Crystals of space group P6/mmm: volume per atom and density

The table below lists the volume per atom and density of 12 crystals of space group P6/mmm, which we calculate with PBE in VASP. As PBE usually overestimates volumes slightly, the densities it gives are a little low.

| crystal | volume per atom (Å³) | density (g/cm³) |
|---|---|---|
| GeSbTe3 | 39.55 | 4.85 |
| K4CuPb | 38.45 | 3.07 |
| RbP2 | 27.41 | 2.98 |
| LiSb2 | 26.04 | 5.32 |
| Zr2PdS3 | 20.96 | 5.08 |
| ZrPb2O5 | 18.11 | 6.71 |
| W2Se | 17.54 | 14.10 |
| IrWGe4 | 16.70 | 11.05 |
| ZnIr2 | 15.01 | 16.59 |
| TaF | 14.89 | 11.14 |
| InAg2F5 | 14.52 | 6.08 |
| Rh2Re | 14.37 | 15.10 |

- On the whole, the volume per atom falls as the density rises, with some exceptions.
- Compared with InAg2F5, W2Se has a higher density, 14.10 g/cm³ against 6.08 g/cm³, but a volume per atom that is larger, 17.54 Å³ against 14.52 Å³.
- Density equals mean atomic mass over volume per atom. For W2Se the mass term is 149 u, for InAg2F5 it is 53 u, and this heavier mass makes W2Se the denser crystal despite its larger volume per atom.
- The same happens for GeSbTe3 and RbP2. Here GeSbTe3 has the higher density of the two, 4.85 g/cm³ against 2.98 g/cm³ for RbP2, and yet its volume per atom is larger, at 39.55 Å³ compared with 27.41 Å³.
- Although the atoms of GeSbTe3 take up more room than those of RbP2, GeSbTe3 has the higher density. The mean atomic mass explains this: 115 u for GeSbTe3 against 49 u for RbP2.